Films that contain selenium: electron affinity, band gap and ionisation energy

Below are the electron affinity, band gap and ionisation energy of 9 films that contain selenium. They were calculated with MS2. The program was VASP. The crystal structures had been relaxed beforehand with a different method, r2SCAN.

| crystal | crystal structure | film | electron affinity (eV) | band gap (eV) | ionisation energy (eV) |
|---|---|---|---|---|---|
| Cd2SeS(11-20) | P3m1 | 6.3 Å | 3.915 | 2.174 | 6.1 |
| MgCdSeS(11-20) | P3m1 | 12.5 Å | 3.772 | 2.267 | 6.0 |
| CdSe(10-10) | wurtzite | 3.8 Å | 3.743 | 1.970 | 5.7 |
| InAgSe2(110) | I-42d | 13.1 Å | 4.652 | 1.054 | 5.7 |
| MnSeO3(100) | Pnma | 12.0 Å | 3.954 | 1.688 | 5.6 |
| Na2Se(110) | antifluorite | 19.3 Å | 2.279 | 2.454 | 4.7 |
| Tl3AsSe2S(010) | Cm | 14.4 Å | 3.497 | 1.225 | 4.7 |
| Pb2SeS(110) | P4/mmm | 6.0 Å | 2.852 | 1.675 | 4.5 |
| CaSe(110) | rock salt | 10.4 Å | 2.285 | 2.104 | 4.4 |

- The largest electron affinity belongs to InAgSe2(110). The smallest electron affinity belongs to Na2Se(110).
- Where the ionisation energy is higher, the electron affinity is usually larger too.
- Cd2SeS(11-20) and InAgSe2(110) form an exception. Cd2SeS(11-20) has the higher ionisation energy of the two, with 6.1 eV against 5.7 eV. Its electron affinity, however, is smaller, with 3.915 eV against 4.652 eV.